### Calculated density and volume per atom of crystals that contain tungsten

What follows is a table of 11 crystals that contain tungsten together with their density and volume per atom, each value calculated with MACE-MPA-0 in MACE 0.3.16.

```
crystal     structure  density (g/cm³)  volume per atom (Å³)
Ti2NiCu3W2       I4mm           10.599                  14.0
Ti3Ir2W3         Pmm2           14.598                  15.4
AgW2             Fmmm           16.024                  16.4
CaWS4          I4_1/a            3.994                  24.4
ZrWSi4             P2            7.220                  14.9
W4Mo3          I4/mmm           15.296                  15.9
W5Si9Ge          Fmm2           10.082                  13.7
TaNb2W2        I4/mmm           14.085                  17.3
Zr3NbW2N6          Cm            9.789                  11.6
HfW2CN2        I4/mmm           15.022                  10.8
TiW3            Fm-3m           15.474                  16.1
```

No clear connection between the density and the volume per atom can be seen in these results. In this workflow the density is obtained as the mean atomic mass over the volume per atom. When the mass is given in u and the volume in Å³, a factor of 1.6605 converts the result to g/cm³. Looking at the density column, AgW2 stands at the top with 16.024 g/cm³, whereas CaWS4, at 3.994 g/cm³, has the lowest density of the table.